Calculated band gap and maximum zone-centre phonon frequency without LO shift of crystals of space group R-3m

Band gap and maximum zone-centre phonon frequency without LO shift, calculated with LDA in Quantum ESPRESSO 7.5, for 10 crystals of space group R-3m. Values are below.

| crystal | band gap (eV) | max. phonon at Γ, no LO shift (cm⁻¹) |
|---|---|---|
| Ba2AsCl | 0.8 | 152.69 |
| YTlS2 | 1.2 | 272.42 |
| Ca2PBr | 1.2 | 274.21 |
| RbYS2 | 2.0 | 275.86 |
| Li2ICl | 3.1 | 356.34 |
| K4CdP2 | 0.9 | 358.18 |
| AgBiF4 | 2.1 | 417.24 |
| InAlN2 | 2.0 | 626.61 |
| LaAlH6 | 2.3 | 1635.12 |
| CdCN2 | 2.2 | 2081.64 |

Sorting by maximum zone-centre phonon frequency without LO shift roughly sorts by band gap too. A higher maximum zone-centre phonon frequency without LO shift mostly goes with a larger band gap. InAlN2 and Li2ICl go against this. Maximum zone-centre phonon frequency without LO shift: 626.61 cm⁻¹ for InAlN2, 356.34 cm⁻¹ for Li2ICl. Band gap: 2.0 eV for InAlN2, 3.1 eV for Li2ICl. So InAlN2 has the higher maximum zone-centre phonon frequency without LO shift but the smaller band gap. Close in maximum zone-centre phonon frequency without LO shift, not in band gap. Li2ICl: 356.34 cm⁻¹ and 3.1 eV. K4CdP2: 358.18 cm⁻¹ and 0.9 eV.